This table covers 11 crystals of four elements. Its columns give the volume per atom, minimum direct gap and formation energy. The numbers come from r2SCAN calculations run in the unnamed code.

```
crystal,structure,volume per atom (Å³),minimum direct gap (eV),formation energy (eV/atom)
CdSnAsP,I2_12_12_1,26.88,0.357,-0.1884
Ga2In2AsP3,Pmm2,23.52,1.015,-0.4127
MgSiAsP,I2_12_12_1,22.07,1.559,-0.4716
Al4In3As4P3,R3m,24.06,1.394,-0.5162
Al2GaBN4,Pm,9.45,3.887,-1.1056
K4HfCS6,Imm2,28.89,2.376,-1.1387
LiPTeO6,Imma,11.50,2.740,-1.5653
Ca2ScBiO6,R-3,13.17,3.035,-2.6510
NaSr2Ta3O10,P4/mmm,14.50,2.916,-3.1120
KLuTi2O6,Amm2,11.75,3.237,-3.2386
Sc2TaNbO8,P2,11.64,4.186,-3.4271
```

Now compare the volume per atom with the minimum direct gap. Crystals with a larger volume per atom mostly have a smaller minimum direct gap. This is a tendency, not a strict rule. Not every crystal follows this trend. Compare K4HfCS6 with Ga2In2AsP3. K4HfCS6 has the larger volume per atom of the two, 28.89 Å³ against 23.52 Å³. Yet its minimum direct gap is larger, 2.376 eV against 1.015 eV. The volume per atom is largest for K4HfCS6. Its value is 28.89 Å³. The volume per atom is smallest for Al2GaBN4. Its value is 9.45 Å³. Now split the table into two groups. 5 crystals contain oxygen. Their mean volume per atom is 12.51 Å³. The remaining crystals have a mean volume per atom of 22.48 Å³. Calculations like these cannot tell us whether every one of these crystals can be made. Some of them exist only on paper.